Let us work through a set of 11 crystals of space group P3m1. Their minimum direct gaps were calculated with Elk at the LDA level and are listed below. Keep in mind that the geometries come from an earlier relaxation with PBE+D3(BJ). Note the difference in kind here: the mean atomic mass comes from the formula alone, not from the calculations.

| crystal | mean atomic mass (u) | minimum direct gap (eV) |
|---|---|---|
| Zn2BrCl3 | 52.84 | 2.92 |
| AlGaSeS | 51.93 | 1.45 |
| WMoTeSe3 | 107.38 | 1.33 |
| WMoTeS3 | 83.93 | 1.24 |
| HfSnSe2S2 | 86.54 | 1.19 |
| Al4Te2SeS | 59.27 | 1.15 |
| Hf3Se5S | 106.93 | 1.06 |
| Mo2Te3Se | 108.95 | 0.92 |
| Ag4I3Cl | 105.95 | 0.86 |
| TiSnS4 | 49.14 | 0.48 |
| GaIn3Se3S | 85.39 | 0.26 |

The minimum direct gap ranges from 0.26 eV for GaIn3Se3S up to 2.92 eV for Zn2BrCl3. The mean atomic mass and the minimum direct gap do not seem to follow each other here in any clear way. The mean atomic mass alone does not settle the minimum direct gap. For Zn2BrCl3 and AlGaSeS, the mean atomic mass is 52.84 u and 51.93 u, nearly equal, but the minimum direct gap is 2.92 eV and 1.45 eV.